Band gaps: results for crystals of three elements

The table below lists band gaps for 10 crystals of three elements, calculated with r2SCAN in VASP 6.6.1. Geometries come from an earlier relaxation with PBE. The mean atomic mass needs no calculation. It is fixed by the formula.

```
crystal           mean atomic mass (u)  band gap (eV)
Sn3SbAs2 (Immm)                 104.62          0.000
In2Ni3Sb2 (C2/m)                 92.75          0.000
ZrHf4N5 (R-3m)                   87.52          0.000
TaNbN2 (C2)                      75.47          0.640
NiCu2Ru (R3m)                    71.71          0.000
Zn2SeS (P3m1)                    60.45          1.852
Ga5AsP4 (I-4m2)                  54.74          1.716
WMoO6 (Cmcm)                     46.97          0.435
GeSn3O8 (Pmmm)                   46.40          1.098
LiFeO2 (P6_3mc)                  23.70          0.712
```

The table shows a tendency for band gap to be smaller where mean atomic mass is higher. Zn2SeS and LiFeO2 run against this tendency. Zn2SeS has the higher mean atomic mass, 60.45 u against 23.70 u, yet its band gap is larger: 1.852 eV against 0.712 eV.